### Sodium-doped crystals: substitution energy and distance to the site's neighbours

For 9 sodium-doped crystals the table gives substitution energy and distance to the site's neighbours. The numbers were calculated with MACE-MPA-0, run in MACE 0.3.16.

| crystal | crystal structure | defect | substitution energy (eV) | mean distance to neighbours (Å) |
|---|---|---|---|---|
| GeTe | R3m | Na-doped, cell of 32 atoms | -1.29 | 3.1464 |
| EuB6 | Pm-3m | Na-doped, cell of 28 atoms | 2.49 | 3.0529 |
| CaGe2 | CdI2 type | Na-doped, cell of 27 atoms | 1.12 | 3.0230 |
| Cu2ZnSnSe4 | I-42m | Na-doped, cell of 32 atoms | 0.38 | 2.7134 |
| PbF2 | fluorite | Na-doped, cell of 24 atoms | 0.11 | 2.6513 |
| CoSi2 | fluorite | Na-doped, cell of 24 atoms | 2.94 | 2.4710 |
| HfTiBN | R3m | Na-doped, cell of 28 atoms | 4.73 | 2.4331 |
| MgO2 | Pa-3 | Na-doped, cell of 48 atoms | 3.39 | 2.3260 |
| HfTiN2 | P4/mmm | Na-doped, cell of 32 atoms | 2.61 | 2.2425 |

The highest substitution energy belongs to Na-doped HfTiBN, at 4.73 eV, and the lowest substitution energy to Na-doped GeTe, at -1.29 eV. Crystals with a higher substitution energy tend to have a smaller distance to the site's neighbours, though not in every case. The trend fails for Na-doped EuB6 and Na-doped PbF2. Na-doped EuB6 leads in substitution energy, 2.49 eV to 0.11 eV, and yet its distance to the site's neighbours of 3.0529 Å is larger than the 2.6513 Å of Na-doped PbF2.

The defects are neutral, and their energies refer to atoms exchanged with the pure elements.